**Volume per atom, Poisson's ratio and density across a set of elemental crystals**

Using PW91 in VASP 6.6.1, volume per atom, Poisson's ratio and density were calculated for 9 elemental crystals, and the table gives the results.

| crystal | volume per atom (Å³) | Poisson's ratio | density (g/cm³) |
|---|---|---|---|
| Pd (fcc) | 15.353 | 0.3861 | 11.51 |
| Mo (bcc) | 15.851 | 0.3060 | 10.05 |
| Si (diamond) | 20.445 | 0.2135 | 2.28 |
| Ta (bcc) | 18.316 | 0.3585 | 16.40 |
| Cs (bcc) | 115.392 | 0.3586 | 1.91 |
| Ba (bcc) | 62.566 | 0.2347 | 3.64 |
| Ru (fcc) | 13.888 | 0.2476 | 12.08 |
| Si (I4/mmm) | 21.587 | 0.2574 | 2.16 |
| W (bcc) | 16.242 | 0.2955 | 18.80 |

Pd shows the highest Poisson's ratio here (0.3861), Si (diamond) the lowest (0.2135). Comparing the volume per atom with the Poisson's ratio row by row gives no clear pattern.